**Young's modulus and maximum zone-centre phonon frequency without LO shift across crystals of two elements**

Here are Young's modulus and maximum zone-centre phonon frequency without LO shift for 9 crystals of two elements. None of these are measured. They were calculated with non-SCC DFTB in DFTB+ 25.1.

```
crystal    structure  Young's modulus (GPa)  max. phonon at Γ, no LO shift (cm⁻¹)
SiO2          P3_221                     71                                1177.8
SiO2          P3_121                     72                                1177.8
Si3N4         P6_3/m                    287                                1149.5
SiC         wurtzite                    425                                 784.5
SiC              R3m                    425                                 802.5
SiC             P3m1                    425                                 802.6
SiC           P6_3mc                    425                                 800.3
SiC      zinc blende                    426                                 751.0
SiO2          rutile                    674                                1064.4
```

Group the crystals. 5 of them contain carbon, with a mean maximum zone-centre phonon frequency without LO shift of 788.2 cm⁻¹. The others give a mean of 1142.4 cm⁻¹. Young's modulus and maximum zone-centre phonon frequency without LO shift tend to move in opposite directions. Where the Young's modulus is higher, the maximum zone-centre phonon frequency without LO shift is usually lower. SiO2 (rutile) and SiC (wurtzite) are one exception. The Young's modulus of SiO2 (rutile) is higher (674 GPa against 425 GPa). But its maximum zone-centre phonon frequency without LO shift is higher (1064.4 cm⁻¹ against 784.5 cm⁻¹).